For this report I calculated the band gaps of 8 crystals that contain potassium, using G0W0@PBE in VASP 6.6.1, and the results are gathered in the table below. Prior to the calculations reported here, each structure was relaxed with r2SCAN. The mean atomic mass was not calculated but simply worked out from each formula.

| crystal | structure | mean atomic mass (u) | band gap (eV) |
|---|---|---|---|
| K2TaSbO6 | Fm-3m | 48 | 4.5 |
| K2SiF6 | Fm-3m | 24 | 12.0 |
| KBrO3 | R3m | 33 | 6.3 |
| KPbCl3 | cubic perovskite | 71 | 3.3 |
| K2BrCl | R-3m | 48 | 7.3 |
| KAuSe | Cmcm | 105 | 3.0 |
| KTaO3 | cubic perovskite | 54 | 3.2 |
| K3Sb | P6_3/mmc | 60 | 0.8 |

Crystals whose band gap is larger mostly turn out to have a lower mean atomic mass. One exception concerns KPbCl3 and KTaO3. The band gap is larger for KPbCl3 (3.3 eV) than for KTaO3 (3.2 eV), while the mean atomic mass of KPbCl3, at 71 u, is higher than that of KTaO3, at 54 u.